### Table of work function and density of states near the Fermi level for films that contain gallium

For 6 films that contain gallium, the work function and density of states near the Fermi level were calculated with optB88-vdW, using CP2K, and are collected in the table below. The crystal structures were relaxed beforehand with PBEsol.

```
crystal          crystal structure                    film  work function (eV)  DOS within 0.2 eV of the Fermi level (states/eV per atom)
Sc2HfNbGa4(110)                  –  8 Å, Hf at the surface                 3.8                                                        0.8
Sc2TiNbGa4(110)                  –  8 Å, Ti at the surface                 3.9                                                        0.9
ScNbGa2(110)                     –  8 Å, Nb at the surface                 3.9                                                        0.8
Sc2TaNbGa4(110)                  –  8 Å, Ta at the surface                 4.0                                                        0.8
AlGaPt2(110)                     –  9 Å, Ga at the surface                 4.9                                                        0.4
GaRu3(0001)               P6_3/mmc                   6.5 Å                 5.1                                                        1.3
```

The work function does not rise or fall with the density of states near the Fermi level in any consistent manner here. The density of states near the Fermi level ranges from 0.4 states/eV per atom for AlGaPt2(110) to 1.3 states/eV per atom for GaRu3(0001).